Crystals that contain oxygen: computed bulk modulus and Debye temperature

The table lists bulk modulus and Debye temperature for 12 crystals that contain oxygen, calculated at the PET-OMat-S level with UPET 0.3.1. The mean atomic mass is not a calculated result but follows from the formula.

\begin{tabular}{lrrrr}
\hline
crystal & structure & bulk modulus (GPa) & elastic Debye temperature (K) & mean atomic mass (u) \\
\hline
HfWO5 & Pmm2 & 171 & 337.11 & 63 \\
W2TeS6O3 & Cmmm & 72 & 366.96 & 61 \\
LaFe2BiO6 & R-3 & 120 & 372.89 & 56 \\
HfTa2VO8 & C222 & 153 & 377.91 & 60 \\
La2ScAlO6 & Pm & 89 & 388.71 & 45 \\
ZrTiMo2O8 & C222 & 166 & 414.90 & 38 \\
TaSbO5 & Pmc2\_1 & 180 & 459.44 & 55 \\
Li3NbO4 & I-42m & 59 & 477.66 & 22 \\
Hf3VO8 & Pmmm & 258 & 514.41 & 60 \\
VAl2BiO6 & R3 & 164 & 529.45 & 41 \\
Sr2VGaO6 & P4/mmm & 149 & 584.91 & 39 \\
HfTiV2O8 & P1 & 187 & 611.60 & 38 \\
\hline
\end{tabular}

The Debye temperature tends to run against the mean atomic mass: a higher mean atomic mass usually comes with a lower Debye temperature. Hf3VO8 and La2ScAlO6 go against this tendency: Hf3VO8 has the higher mean atomic mass (60 u against 45 u), yet its Debye temperature is higher (514.41 K against 388.71 K).